This page collects calculated density, volume per atom and maximum zone-centre phonon frequency without LO shift for 9 crystals of space group P-6m2 that contain copper. The calculations were carried out in MACE at the MACE-MPA-0 level.

```
crystal     density (g/cm³)  volume per atom (Å³)  max. phonon at Γ, no LO shift (cm⁻¹)
V3Cu3Sn2                7.9                 15.17                                219.63
Cr6CoCu                 7.7                 11.70                                222.87
Mn2CoCuGe2              7.9                 13.21                                248.39
LiIn2Cu3                6.3                 18.74                                270.82
Al2Ga2Cu7               7.1                 13.63                                334.37
Al6CuIr                 5.6                 15.45                                394.53
Ga2CuSiN4               5.7                 10.48                                622.01
Na2NbCuO4               4.0                 13.77                                764.99
AlCu2BC2                5.0                 10.46                                966.91
```

A tendency can be seen for the maximum zone-centre phonon frequency without LO shift to be lower in crystals whose density is higher. An exception is found for Mn2CoCuGe2 and Cr6CoCu: the density of Mn2CoCuGe2 is higher (7.9 g/cm³ against 7.7 g/cm³), yet its maximum zone-centre phonon frequency without LO shift is higher (248.39 cm⁻¹ against 222.87 cm⁻¹). Of all crystals in the table, V3Cu3Sn2 has the lowest maximum zone-centre phonon frequency without LO shift (219.63 cm⁻¹) and AlCu2BC2 the highest (966.91 cm⁻¹).